Crystals of space group Pmm2 compared by estimated Vickers hardness and longitudinal speed of sound

Using PBEsol as implemented in GPAW, we obtain the estimated Vickers hardness and longitudinal speed of sound of 12 crystals of space group Pmm2, shown in the table.

| crystal | estimated Vickers hardness (GPa) | longitudinal speed of sound (km/s) |
|---|---|---|
| GaIn3Sb4 | 3.35 | 3.633 |
| AlIn3Sb4 | 3.48 | 3.773 |
| GaIn3As4 | 4.36 | 4.208 |
| AlInSbAs | 4.19 | 4.321 |
| AlIn3As4 | 4.49 | 4.376 |
| Ga4SbAs3 | 5.63 | 4.614 |
| Al2SbAs | 5.05 | 5.131 |
| AlInAsP | 5.30 | 5.233 |
| Al6Sb3As2P | 5.17 | 5.303 |
| Al8SbAs7 | 5.69 | 5.628 |
| Al4As3P | 6.17 | 6.207 |
| SiGe | 8.39 | 6.323 |

A higher longitudinal speed of sound largely goes together with a higher estimated Vickers hardness, though not for every pair of crystals. Al6Sb3As2P departs from this trend: its longitudinal speed of sound is higher than that of Ga4SbAs3 (5.303 km/s against 4.614 km/s), yet its estimated Vickers hardness is lower (5.17 GPa against 5.63 GPa). For the 6 crystals that contain indium, we find a mean longitudinal speed of sound of 4.257 km/s. The remaining crystals average 5.534 km/s. With 6.323 km/s, SiGe tops the table in longitudinal speed of sound, and GaIn3Sb4 comes last with 3.633 km/s.